# Table of density of states near the Fermi level and Fermi velocity for crystals of two elements

For 8 crystals of two elements, the density of states near the Fermi level and Fermi velocity were computed with PBE using PySCF 2.15.1, and the results are collected in the following table. The crystal structures used here had previously been relaxed with r2SCAN. The mean atomic mass in the table is not a calculated result but follows from the chemical formula.

```
crystal             mean atomic mass (u)  DOS within 0.2 eV of the Fermi level (states/eV per atom)  mean Fermi velocity (×10⁵ m/s)
HfW (P4/mmm)                       181.2                                                       0.99                           4.836
HgTe (rock salt)                   164.1                                                       0.60                           7.905
PdSb (NiAs type)                   114.1                                                       0.47                           7.556
TiSb (zinc blende)                  84.8                                                       1.49                           2.031
CuRh (Cmmm)                         83.2                                                       1.25                           3.505
SiSn (NiAs type)                    73.4                                                       0.51                          10.022
AlRh (CsCl type)                    64.9                                                       0.26                           5.934
BP (rock salt)                      20.9                                                       0.38                          11.019
```

Of the crystals listed, TiSb has the highest density of states near the Fermi level, 1.49 states/eV per atom, and AlRh has the lowest density of states near the Fermi level, 0.26 states/eV per atom. When the crystals are compared in pairs, the one with the higher Fermi velocity usually has the lower density of states near the Fermi level. Compare SiSn and AlRh: the Fermi velocity is higher for SiSn (10.022 ×10⁵ m/s against 5.934 ×10⁵ m/s), whereas the density of states near the Fermi level of SiSn is higher (0.51 states/eV per atom against 0.26 states/eV per atom). This does not follow the tendency.